The ionisation energy, band gap and surface energy given here for 16 films with (110) faces that contain phosphorus are results of PBE calculations run in VASP.

```
crystal	crystal structure	film	ionisation energy (eV)	band gap (eV)	surface energy (J/m²)
Cu2P2O7(110)	C2/m	5.2 Å	7.03	0.29	0.32
YPbPSe(110)	P4/mmm	5.9 Å	3.50	0.48	0.34
Ba3ZnP2S(110)	P4/mmm	9.9 Å	3.32	0.48	0.32
BP(110)	zinc blende	9.6 Å	5.58	0.50	1.94
SrCa2BiP(110)	P4/mmm	6.1 Å	3.82	0.55	0.38
Ga2SbP(110)	Pmn2_1	10.7 Å	4.82	0.88	0.37
MgSnP2(110)	I-42d	8.4 Å	5.43	1.13	0.67
K3GaP2(110)	C2/c	14.6 Å	3.45	1.15	0.20
InP(110)	zinc blende	8.3 Å	5.24	1.22	0.57
In2AsP(110)	I-42d	4.3 Å	5.25	1.68	0.40
Ga2InP3(110)	Cmc2_1	7.8 Å	5.43	1.76	0.56
GaP(110)	zinc blende	3.9 Å	5.60	1.90	0.57
Ga2AsP(110)	Pmc2_1	3.4 Å	5.43	1.99	0.43
Al3PN2(110)	Cmc2_1	15.1 Å	5.66	2.36	1.19
LiPN2(110)	I-42d	4.8 Å	5.69	2.83	1.80
ScPO4(110)	I4_1/amd	4.7 Å	7.84	4.04	0.73
```

The values of ionisation energy span from 7.84 eV for ScPO4(110) down to 3.32 eV for Ba3ZnP2S(110). Crystals with a higher ionisation energy tend to have a higher surface energy. Cu2P2O7(110) and InP(110) are one exception to this tendency: Cu2P2O7(110) has the higher ionisation energy (7.03 eV against 5.24 eV), yet its surface energy is lower (0.32 J/m² against 0.57 J/m²).